Computed minimum optical phonon frequency, maximum zone-centre phonon frequency without LO shift and mean nearest-neighbour distance of crystals of three elements

This memo covers 8 crystals of three elements. For each one the table gives minimum optical phonon frequency, maximum zone-centre phonon frequency without LO shift and mean nearest-neighbour distance, as calculated with vdW-DF2 in SIESTA 5.4.2.

\begin{tabular}{lrrrr}
\hline
crystal & structure & min. optical phonon at Γ (cm⁻¹) & max. phonon at Γ, no LO shift (cm⁻¹) & mean nearest-neighbour distance (Å) \\
\hline
AlInO3 & R3m & 171 & 602.5 & 1.993 \\
ZnSnO2 & P4mm & 150 & 471.6 & 2.135 \\
CaClF & P4/nmm & 130 & 332.0 & 2.614 \\
Li4BrCl3 & Cmmm & 82 & 405.1 & 2.638 \\
SrClF & P4/nmm & 102 & 305.5 & 2.755 \\
BaClF & P4/nmm & 80 & 283.2 & 2.903 \\
K5NaS3 & P-62m & -64 & 297.1 & 3.008 \\
LiY6In & P-6m2 & -48 & 277.0 & 3.444 \\
\hline
\end{tabular}

AlInO3 comes out on top for maximum zone-centre phonon frequency without LO shift with 602.5 cm⁻¹, while LiY6In sits at the bottom with 277.0 cm⁻¹. Sorting by maximum zone-centre phonon frequency without LO shift mostly sorts by mean nearest-neighbour distance in reverse: crystals with a higher maximum zone-centre phonon frequency without LO shift generally show a smaller mean nearest-neighbour distance. Li4BrCl3 and CaClF are a case where it does not hold. Li4BrCl3 has 405.1 cm⁻¹ for maximum zone-centre phonon frequency without LO shift and CaClF has 332.0 cm⁻¹, yet the mean nearest-neighbour distance of Li4BrCl3 is larger, at 2.638 Å against 2.614 Å.

Negative values in the phonon table are imaginary frequencies, written with a minus sign. Where one appears, the structure is not stable in this form.